## Outward shift of the neighbours, defect formation energy, density of states near the Fermi level and maximum shift of a host atom of point defects in crystals that contain boron from calculation

For 11 point defects in crystals that contain boron, the following table gives the outward shift of the neighbours, defect formation energy, density of states near the Fermi level and maximum shift of a host atom. These values come from calculations with r2SCAN, carried out in the unnamed plane-wave code.

```
crystal   crystal structure                                       defect  mean outward shift of neighbours (Å)  defect formation energy (eV)  DOS within 0.4 eV of the Fermi level (states/eV per atom)  max. shift of a host atom (Å)
RuB2                   Pmmn                 Ru vacancy, cell of 23 atoms                                -0.076                          4.29                                                      0.239                           0.12
LaRh3B2              P6/mmm          La-on-Rh antisite, cell of 36 atoms                                 0.303                          3.38                                                      0.366                           0.91
Hf4BN3                Pm-3m   Hf vacancy (next to 6 N), cell of 31 atoms                                 0.126                          2.37                                                      0.203                           0.13
GaB6As                   C2  B vacancy (site 11 of 12), cell of 31 atoms                                -0.184                          1.78                                                      0.110                           1.10
AlMoB                  Cmcm                 Al vacancy, cell of 29 atoms                                -0.066                          1.57                                                      0.235                           0.23
WB                 I4_1/amd                  W vacancy, cell of 31 atoms                                -0.065                          1.42                                                      0.307                           0.12
LaIr3B2              P6/mmm                  B vacancy, cell of 35 atoms                                 0.088                          0.83                                                      0.369                           0.15
GaInBAs3               P3m1          In-on-Ga antisite, cell of 24 atoms                                 0.118                          0.60                                                      0.042                           0.12
Al2RuB6                R-3m           B-on-Al antisite, cell of 36 atoms                                -0.047                          0.22                                                      0.198                           0.58
InBP2                  P3m1    P vacancy (4-fold site), cell of 35 atoms                                 0.347                         -0.05                                                      0.112                           0.40
TiW2B6                 R-3m                  W vacancy, cell of 35 atoms                                -0.057                         -0.84                                                      0.330                           0.13
```

The B vacancy in LaIr3B2 stands out with a density of states near the Fermi level of 0.369 states/eV per atom, the highest in the table, while the density of states near the Fermi level of the In-on-Ga antisite in GaInBAs3, at 0.042 states/eV per atom, is the lowest. For this set of crystals, the density of states near the Fermi level and the defect formation energy vary largely independently of one another. Although the La-on-Rh antisite in LaRh3B2 and the B vacancy in LaIr3B2 hardly differ in density of states near the Fermi level (0.366 states/eV per atom and 0.369 states/eV per atom), they are clearly apart in defect formation energy, the values being 3.38 eV for the La-on-Rh antisite in LaRh3B2 and 0.83 eV for the B vacancy in LaIr3B2.